Here we look at 13 films with (11-20) faces. Their ionisation energy and surface energy, given in the table, come from calculations with PBEsol carried out in VASP 6.6.1.

```
crystal            crystal structure    film  ionisation energy (eV)  surface energy (J/m²)
Ga5As2P3(11-20)                  R3m   5.9 Å                   5.230                  0.827
ScGaInN3(11-20)                 P3m1   9.5 Å                   4.528                  1.949
In5Sb3As2(11-20)                 R3m   6.7 Å                   4.732                  0.472
YAlO3(11-20)                    P3m1   5.0 Å                   6.103                  0.439
GaInBP3(11-20)                  P3m1   3.7 Å                   5.520                  0.368
RbAsF6(11-20)                    R-3   3.8 Å                   9.195                  0.080
ZnHgTeSe(11-20)                 P3m1   8.6 Å                   5.431                  0.212
ZnSiN2(11-20)                   P3m1   6.1 Å                   5.436                  1.219
GaBAs2(11-20)                    R3m   3.7 Å                   5.503                  0.504
Mg3Hg2SeS4(11-20)                R3m   4.1 Å                   5.823                  0.356
NaBeAs(11-20)               P6_3/mmc   9.6 Å                   4.632                  0.940
YCuTe2(11-20)                   P3m1   8.6 Å                   4.687                  0.552
CsClO3(11-20)                    R3m  12.7 Å                   6.417                  0.141
```

The surface energy ranges from 0.080 J/m² for RbAsF6(11-20) up to 1.949 J/m² for ScGaInN3(11-20). There is a general tendency for the ionisation energy to be lower in crystals whose surface energy is higher, even if not every pair follows it. YAlO3(11-20) and ZnHgTeSe(11-20) go against this tendency. YAlO3(11-20) has the higher surface energy (0.439 J/m² against 0.212 J/m²), yet its ionisation energy is higher: 6.103 eV against 5.431 eV. We find another departure from the pattern in ZnSiN2(11-20) and In5Sb3As2(11-20). With 1.219 J/m², the surface energy of ZnSiN2(11-20) is higher than the 0.472 J/m² of In5Sb3As2(11-20), and yet the ionisation energy of ZnSiN2(11-20), 5.436 eV, is higher than that of In5Sb3As2(11-20), 4.732 eV.